This table holds calculated values of change in volume per atom and density of states near the Fermi level for 8 point defects in crystals that contain titanium. The calculations used r2SCAN+D3(BJ) and were run in VASP 6.6.1.

```
crystal     crystal structure                      defect  change in volume (%)  DOS within 0.4 eV of the Fermi level (states/eV per atom)
TiSn2S6                 P-31m                    16.7% Sb                 -0.04                                                       0.16
ZrHfTi2Se8               P3m1                     4.17% P                 -1.33                                                       0.19
ZrHf2TiSe8              P-3m1                    3.12% Bi                  0.64                                                       0.20
TiSnTe2S2                P3m1  Sb-doped, cell of 24 atoms                  0.22                                                       0.40
TiMoTe2S2                P3m1  Sb-doped, cell of 24 atoms                  1.87                                                       0.44
TiTe2               CdI2 type  Zr-doped, cell of 27 atoms                  1.69                                                       0.44
TiMoSe4                 P-6m2  Al-doped, cell of 24 atoms                  1.98                                                       0.51
TiNbSe                 P4/nmm  Te-doped, cell of 24 atoms                  2.24                                                       0.60
```

The change in volume per atom and the density of states near the Fermi level tend to move together. Where the change in volume per atom is larger, the density of states near the Fermi level is mostly higher too. Compare TiSn2S6 with 16.7% Sb and ZrHfTi2Se8 with 4.17% P: the change in volume per atom is -0.04 % for TiSn2S6 with 16.7% Sb and -1.33 % for ZrHfTi2Se8 with 4.17% P, while the density of states near the Fermi level is 0.16 states/eV per atom and 0.19 states/eV per atom. Against the tendency, the density of states near the Fermi level of TiSn2S6 with 16.7% Sb is lower. Te-doped TiNbSe reaches the largest change in volume per atom in the table (2.24 %), while ZrHfTi2Se8 with 4.17% P has the smallest (-1.33 %).